Calculated density, basal-plane phonon-limited resistivity at 300 K and electron mean free path at 300 K of crystals of space group P4/mmm

Listed below are 8 crystals of space group P4/mmm with their density, basal-plane phonon-limited resistivity at 300 K and electron mean free path at 300 K, as computed with PBEsol in the unnamed code.

```
crystal   density (g/cm³)  basal-plane phonon-limited resistivity at 300 K (μΩ cm)  electron mean free path at 300 K (nm)
Al3RhIr2            11.85                                                     5.13                                  73.87
Al3Ni2Rh             6.82                                                     8.34                                  17.41
Al3RhRu2             8.12                                                     8.39                                  10.34
TaPt                19.67                                                    10.17                                   9.46
AuRh                16.40                                                    10.45                                   5.94
TaAu                18.48                                                    10.74                                   7.03
TaRh                15.33                                                    13.07                                   6.19
TaIr                19.84                                                    14.37                                   6.05
```

The density is highest for TaIr, at 19.84 g/cm³, and lowest for Al3Ni2Rh, at 6.82 g/cm³. A higher basal-plane phonon-limited resistivity at 300 K tends to accompany a higher density, though not in every case. TaRh and TaPt are one exception. TaRh has the higher basal-plane phonon-limited resistivity at 300 K of the two, 13.07 μΩ cm compared with 10.17 μΩ cm, while its density, 15.33 g/cm³, is lower than that of TaPt, 19.67 g/cm³.